**Density of states at the Fermi level and minimum optical phonon frequency for a set of crystals of three elements**

This table records the density of states at the Fermi level and minimum optical phonon frequency calculated for 7 crystals of three elements. GPAW 26.7.0 was used with PBEsol throughout.

| crystal | structure | DOS at the Fermi level (states/eV per atom) | min. optical phonon at Γ (cm⁻¹) |
|---|---|---|---|
| TaNbC | P3m1 | 0.258 | 148.9 |
| YTaC2 | R-3m | 0.168 | 145.8 |
| Al2AsP | R-3m | 0.319 | 141.7 |
| AlNiCu | P3m1 | 0.502 | 111.2 |
| Zr2SiGe | Pmmm | 0.411 | 89.2 |
| In2SbP | R-3m | 0.504 | 80.0 |
| Ta2NbGe6 | C222 | 0.445 | 79.0 |

Crystals with a higher density of states at the Fermi level mostly had a lower minimum optical phonon frequency. The tendency did not hold for TaNbC and YTaC2. TaNbC had a density of states at the Fermi level of 0.258 states/eV per atom and a minimum optical phonon frequency of 148.9 cm⁻¹, while YTaC2 had 0.168 states/eV per atom and 145.8 cm⁻¹, so the higher density of states at the Fermi level came with the higher minimum optical phonon frequency. Of the crystals in the table, In2SbP had the highest density of states at the Fermi level, at 0.504 states/eV per atom, and YTaC2 the lowest, at 0.168 states/eV per atom. Of the crystals in the table, 3 contain tantalum. Their density of states at the Fermi level averaged 0.290 states/eV per atom, whereas the others averaged 0.434 states/eV per atom.